Results for crystals that contain sodium: volume per atom and density

Calculations with PBE in the unnamed plane-wave code gave the volume per atom and density of the 8 crystals that contain sodium shown below. Mean atomic masses are taken from the formulas, not from the calculations.

| crystal | structure | volume per atom (Å³) | density (g/cm³) | mean atomic mass (u) |
|---|---|---|---|---|
| RbNaP3 | R-3m | 26.7 | 2.5 | 40.28 |
| NaNb | rock salt | 23.5 | 4.1 | 57.95 |
| NaMg6Sb | Amm2 | 23.9 | 2.5 | 36.32 |
| KNaHCl | P4/nmm | 24.5 | 1.7 | 24.64 |
| KNa | rock salt | 59.1 | 0.9 | 31.04 |
| Na2I | I4/mmm | 37.6 | 2.5 | 57.63 |
| NaLaMnMoO6 | P-1 | 12.2 | 5.6 | 40.88 |
| Na7Bi | Fm-3m | 32.8 | 2.3 | 46.24 |

Where the density is higher, the volume per atom is mostly smaller. An exception is Na2I. With a higher density than KNaHCl (2.5 g/cm³ and 1.7 g/cm³), it has the larger volume per atom (37.6 Å³ and 24.5 Å³). With a mean atomic mass of 57.63 u against 24.64 u for KNaHCl, Na2I is the denser of the two. Its larger volume per atom does not offset this. Density is the ratio of mean atomic mass to volume per atom. No crystal in the table exceeds the volume per atom of KNa, which is 59.1 Å³. None falls below that of NaLaMnMoO6, which is 12.2 Å³. PBE usually gives volumes slightly larger than measured, and so densities slightly too low.